**Crystals that contain silicon: effective hole mass and density**

The table below gives calculated effective hole mass and density for 9 crystals that contain silicon, obtained with PBEsol as implemented in VASP 6.6.1.

| crystal | hole mass (mₑ) | density (g/cm³) |
|---|---|---|
| LaY3Si6N8O6 (Cm) | 1.39 | 4.5 |
| Si5Ge3 (Cm) | 0.17 | 3.6 |
| Si6GeSnO16 (Immm) | 1.30 | 5.0 |
| SiGe5Sn3C9 (P31m) | 0.37 | 6.1 |
| Hf2SiGe3N8 (R-3m) | 0.82 | 7.9 |
| Zr2Si3C5 (R3m) | 1.57 | 4.3 |
| ZrSi4Ge2SnO16 (Cm) | 1.51 | 5.4 |
| LiGaSiO4 (C2/m) | 1.63 | 4.2 |
| SiGe (C2/m) | 0.14 | 3.9 |

Sorting by effective hole mass does not bring the values of density into any recognisable order. Hf2SiGe3N8 has the highest density of all entries, at 7.9 g/cm³. At the other end is Si5Ge3, with 3.6 g/cm³.